**Calculated volume per atom and density of crystals of space group C2/m**

In this section I turn to 9 crystals of space group C2/m. Their volume per atom and density, as listed below, come from calculations with WC that I carried out in SIESTA. I have included the mean atomic mass for reference. It is taken from the formula, not computed.

```json
[
  {"crystal": "Al2O3", "volume per atom (Å³)": 9.46, "density (g/cm³)": 3.58, "mean atomic mass (u)": 20},
  {"crystal": "Mg3CdF8", "volume per atom (Å³)": 12.18, "density (g/cm³)": 3.83, "mean atomic mass (u)": 28},
  {"crystal": "Cs4NiPdAs4", "volume per atom (Å³)": 31.75, "density (g/cm³)": 5.21, "mean atomic mass (u)": 100},
  {"crystal": "MnCuO2", "volume per atom (Å³)": 11.29, "density (g/cm³)": 5.53, "mean atomic mass (u)": 38},
  {"crystal": "Ga2O3", "volume per atom (Å³)": 10.70, "density (g/cm³)": 5.82, "mean atomic mass (u)": 37},
  {"crystal": "Se", "volume per atom (Å³)": 22.51, "density (g/cm³)": 5.82, "mean atomic mass (u)": 79},
  {"crystal": "Ge5Pb", "volume per atom (Å³)": 26.10, "density (g/cm³)": 6.05, "mean atomic mass (u)": 95},
  {"crystal": "In2O3", "volume per atom (Å³)": 13.45, "density (g/cm³)": 6.86, "mean atomic mass (u)": 56},
  {"crystal": "SnPb5Se6", "volume per atom (Å³)": 28.56, "density (g/cm³)": 7.89, "mean atomic mass (u)": 136}
]
```

By and large, mean atomic mass and density move in the same direction in this table. I note an exception in Cs4NiPdAs4 and In2O3. Although Cs4NiPdAs4 has a higher mean atomic mass (100 u) than In2O3 (56 u), its density of 5.21 g/cm³ is lower than the 6.86 g/cm³ found for In2O3. I attribute the lower density of Cs4NiPdAs4 to the room its atoms take up alone: 31.75 Å³ per atom, against 13.45 Å³ in In2O3. This outweighs the greater mean atomic mass of Cs4NiPdAs4. Of the crystals in the table, SnPb5Se6 has the highest density, 7.89 g/cm³, and Al2O3 the lowest, 3.58 g/cm³.